I ran PET-OMat-S calculations in UPET 0.3.1 for 14 crystals of the CsCl type that contain aluminium, and the table collects the resulting lattice parameter a and maximum zone-centre phonon frequency without LO shift. Unlike the other values, the mean atomic mass comes straight from the chemical formula.

```
crystal	a (Å)	max. phonon at Γ, no LO shift (cm⁻¹)	mean atomic mass (u)
MnAl	2.94	342.36	41
AlFe	2.88	342.00	41
AlCo	2.85	326.09	43
TiAl	3.18	313.69	37
AlRu	3.01	305.29	64
AlNi	2.89	293.35	43
AlIr	3.01	278.89	110
ScAl	3.38	277.90	36
AlRh	3.00	272.40	65
AlCu	2.98	246.42	45
DyAl	3.59	215.28	95
AlPt	3.09	208.66	111
AlAg	3.22	186.91	67
LaAl	3.80	184.39	83
```

The maximum zone-centre phonon frequencies without LO shift range from 184.39 cm⁻¹ for LaAl up to 342.36 cm⁻¹ for MnAl. As a rule of thumb, the maximum zone-centre phonon frequency without LO shift and the lattice parameter a pull in opposite directions here: where the maximum zone-centre phonon frequency without LO shift is higher, the lattice parameter a tends to be smaller.

The tendency does not hold for TiAl compared with AlCu. Although the maximum zone-centre phonon frequency without LO shift of TiAl is higher (313.69 cm⁻¹ against 246.42 cm⁻¹), its lattice parameter a, 3.18 Å, is larger than the 2.98 Å of AlCu. Likewise, ScAl has a higher maximum zone-centre phonon frequency without LO shift than AlPt (277.90 cm⁻¹ and 208.66 cm⁻¹), while the lattice parameter a of ScAl, 3.38 Å, is larger than the 3.09 Å of AlPt. Consider AlCo 326.09 cm⁻¹, AlRh 272.40 cm⁻¹, AlIr 278.89 cm⁻¹. Each step swaps one element for the next one down its group, yet the maximum zone-centre phonon frequency without LO shift does not move the same way at every step.